Listed here are 11 crystals that contain barium with their elastic constant C33, elastic constant C13 and Poisson's ratio, all calculated at the PET-OMAD-S level using UPET.

| crystal | structure | C33 (GPa) | C13 (GPa) | Poisson's ratio |
|---|---|---|---|---|
| BaIr2P2 | I4/mmm | 111 | 54.0 | 0.2601 |
| BaWMoPbO8 | I-4 | 84 | 46.6 | 0.3515 |
| BaAgSF | P4/nmm | 73 | 41.5 | 0.2882 |
| BaPdAs | P-6m2 | 76 | 34.8 | 0.3594 |
| BaSi2 | P6/mmm | 87 | 30.6 | 0.3511 |
| BaS3 | P-42_1m | 66 | 23.2 | 0.2525 |
| BaAgAs | P-6m2 | 70 | 23.1 | 0.2695 |
| BaAlGe | P-6m2 | 67 | 20.3 | 0.1958 |
| BaMgSi | P4/nmm | 56 | 19.6 | 0.2140 |
| BaSrAlGa3 | P3m1 | 59 | 17.5 | 0.2182 |
| BaLiAs | P-6m2 | 65 | 17.2 | 0.2552 |

BaPdAs has the highest Poisson's ratio in the table (0.3594), and BaAlGe the lowest Poisson's ratio (0.1958). On the whole, the elastic constant C33 is higher where the Poisson's ratio is higher. Not every pair fits. BaPdAs has a Poisson's ratio of 0.3594 and BaIr2P2 one of 0.2601, yet the elastic constant C33 of BaPdAs (76 GPa) is lower than that of BaIr2P2 (111 GPa). Although their Poisson's ratios are close, at 0.2601 for BaIr2P2 and 0.2552 for BaLiAs, the elastic constants C33 differ clearly: 111 GPa against 65 GPa.

Bear in mind that some of these crystals exist only on paper, and calculations of this kind do not tell us which can be made.